Density of states near the Fermi level and mean nearest-neighbour distance of crystals of space group P-6m2

Below you'll find the density of states near the Fermi level and mean nearest-neighbour distance of 16 crystals of space group P-6m2. Everything was calculated in VASP 6.6.1 at the r2SCAN level. The mean atomic mass is fixed by the formula alone and isn't an output of the calculations.

| crystal | mean atomic mass (u) | DOS within 0.2 eV of the Fermi level (states/eV per atom) | mean nearest-neighbour distance (Å) |
|---|---|---|---|
| Mg2Bi | 85.9 | 0.48 | 3.1034 |
| InAg2Au | 131.9 | 0.25 | 2.9140 |
| SnPb | 163.0 | 0.15 | 2.8932 |
| NbIr6Mo | 167.8 | 0.46 | 2.7216 |
| TaNbGe2 | 104.8 | 0.85 | 2.5483 |
| InNi3Bi | 100.0 | 0.59 | 2.5216 |
| NbNi6Mo | 67.6 | 0.66 | 2.5016 |
| Zn3InAs2P | 70.3 | 0.38 | 2.4830 |
| Co6NiAg | 65.0 | 0.57 | 2.4668 |
| Zn3GaAs2P | 63.8 | 0.49 | 2.4552 |
| Al6CoNi | 34.9 | 0.30 | 2.4166 |
| Zn2PF | 45.2 | 0.05 | 2.3342 |
| TaNbRuC | 96.7 | 0.59 | 2.3241 |
| Ti4AlAsC2 | 39.7 | 0.54 | 2.2889 |
| Hf2TaNbN4 | 85.9 | 0.34 | 2.2206 |
| In2CdGeO6 | 51.1 | 0.07 | 1.9912 |

There's a general trend here: the higher the mean atomic mass, the larger the mean nearest-neighbour distance, more or less. One exception is Hf2TaNbN4 against Zn3GaAs2P: Hf2TaNbN4 has the higher mean atomic mass (85.9 u versus 63.8 u), but its mean nearest-neighbour distance is smaller, 2.2206 Å versus 2.4552 Å. Compare TaNbRuC with NbNi6Mo as well: TaNbRuC has a higher mean atomic mass, 96.7 u against 67.6 u, and still its mean nearest-neighbour distance of 2.3241 Å is smaller than the 2.5016 Å we get for NbNi6Mo. Mg2Bi has the largest mean nearest-neighbour distance here, 3.1034 Å. At the other end is In2CdGeO6, with 1.9912 Å.